# Maximum zone-centre phonon frequency without LO shift, mean nearest-neighbour distance and elastic constant C44 in a set of crystals that contain selenium

Below you'll find maximum zone-centre phonon frequency without LO shift, mean nearest-neighbour distance and elastic constant C44 of 8 crystals that contain selenium, as calculated with MACE-MPA-0 in MACE 0.3.16.

```
crystal    structure  max. phonon at Γ, no LO shift (cm⁻¹)  mean nearest-neighbour distance (Å)  C44 (GPa)
ScSe       rock salt                                 193.1                               2.7296      20.85
Zr2TiSe6       P-3m1                                 209.8                               2.6859      18.44
Mg4Te3Se       P-4m2                                 274.1                               2.7385      18.18
EuZnSe2         R-3m                                 158.0                               2.8303      15.76
SrNbSeO2      P4/mmm                                 367.4                               2.3396      14.84
Hg4Te2SeS        R3m                                 217.8                               2.7285      12.54
Lu2Se2S        P-6m2                                 352.6                               2.7330      11.36
TlAgSe2         P3m1                                 154.0                               2.6531       6.44
```

For TlAgSe2 the maximum zone-centre phonon frequency without LO shift is 154.0 cm⁻¹, the lowest in the set, whereas SrNbSeO2 reaches 367.4 cm⁻¹, the highest. In this table, mean nearest-neighbour distance and maximum zone-centre phonon frequency without LO shift don't appear to be related in any clear way.